For 9 crystals of three elements, we worked out the minimum optical phonon frequency, maximum zone-centre phonon frequency without LO shift, formation energy and elastic constant C12. The method was PET-OMat-S, and the program was UPET. The table shows the values.

| crystal | structure | min. optical phonon at Γ (cm⁻¹) | max. phonon at Γ, no LO shift (cm⁻¹) | formation energy (eV/atom) | C12 (GPa) |
|---|---|---|---|---|---|
| Si7GeC8 | R3m | 96.29 | 903.10 | -0.18 | 99 |
| V2GaC | R3m | 127.88 | 692.13 | -0.52 | 70 |
| FePdB2 | I-4m2 | 110.88 | 687.53 | -0.13 | 157 |
| CuRuSi2 | P4/mmm | 17.77 | 443.68 | -0.15 | 123 |
| AlFe2Co3 | P4/mmm | 144.20 | 340.68 | -0.23 | 135 |
| FeNi2Pt | P-3m1 | 65.75 | 292.25 | -0.03 | 152 |
| CrFeGe | P6_3/mmc | 25.07 | 282.46 | 0.07 | 221 |
| GaAuRe2 | P4/mmm | 117.57 | 231.65 | 0.49 | 217 |
| NiRh2Ge3 | P-3m1 | -59.23 | 187.61 | -0.21 | 150 |

Crystals with a higher formation energy mostly have a higher elastic constant C12 as well. This is a trend, not a strict rule. Compare Si7GeC8 with AlFe2Co3. The formation energy is higher for Si7GeC8 (-0.18 eV/atom) than for AlFe2Co3 (-0.23 eV/atom). But the elastic constant C12 of Si7GeC8 (99 GPa) is lower than that of AlFe2Co3 (135 GPa). Of all the crystals, CrFeGe has the highest elastic constant C12 (221 GPa). V2GaC has the lowest elastic constant C12 (70 GPa). The table lists the phonon frequencies. Negative numbers here mean imaginary frequencies. So a negative entry tells us that the structure is not stable in this form.